## Heat capacity at 300 K, Grüneisen parameter and basal-plane product of resistivity and mean free path in crystals that contain carbon

The values in the following table are the heat capacity at 300 K, Grüneisen parameter and basal-plane product of resistivity and mean free path of 8 crystals that contain carbon. I obtained them from PBEsol calculations carried out in VASP.

| crystal | structure | isobaric heat capacity at 300 K (J/(K·mol of atoms)) | Grüneisen parameter at 300 K | basal-plane product of resistivity and mean free path (×10⁻¹⁶ Ω m²) |
|---|---|---|---|---|
| TaMoC2 | P-3m1 | 19.8 | 1.953 | 8.74 |
| TaNbC2 | P-3m1 | 19.8 | 1.569 | 13.24 |
| HfC | rock salt | 18.9 | 1.596 | 27.50 |
| ZrHf2C3 | P-3m1 | 18.9 | 1.567 | 29.19 |
| ZrTaC2 | P4/mmm | 18.8 | 1.840 | 10.18 |
| Hf2TiC3 | P-3m1 | 18.5 | 1.595 | 26.26 |
| Ti2VCN2 | I4/mmm | 18.3 | 1.887 | 6.24 |
| TiC | rock salt | 17.1 | 1.542 | 23.81 |

A larger basal-plane product of resistivity and mean free path mostly goes with a smaller Grüneisen parameter in this table. The Grüneisen parameter of HfC is larger than that of TaNbC2 (1.596 against 1.569), even though HfC has the larger basal-plane product of resistivity and mean free path (27.50 ×10⁻¹⁶ Ω m² against 13.24 ×10⁻¹⁶ Ω m²). No crystal here exceeds the basal-plane product of resistivity and mean free path of ZrHf2C3, which is 29.19 ×10⁻¹⁶ Ω m², and none falls below that of Ti2VCN2, which is 6.24 ×10⁻¹⁶ Ω m². The 3 crystals that contain hafnium have a mean basal-plane product of resistivity and mean free path of 27.65 ×10⁻¹⁶ Ω m². The others average 12.44 ×10⁻¹⁶ Ω m².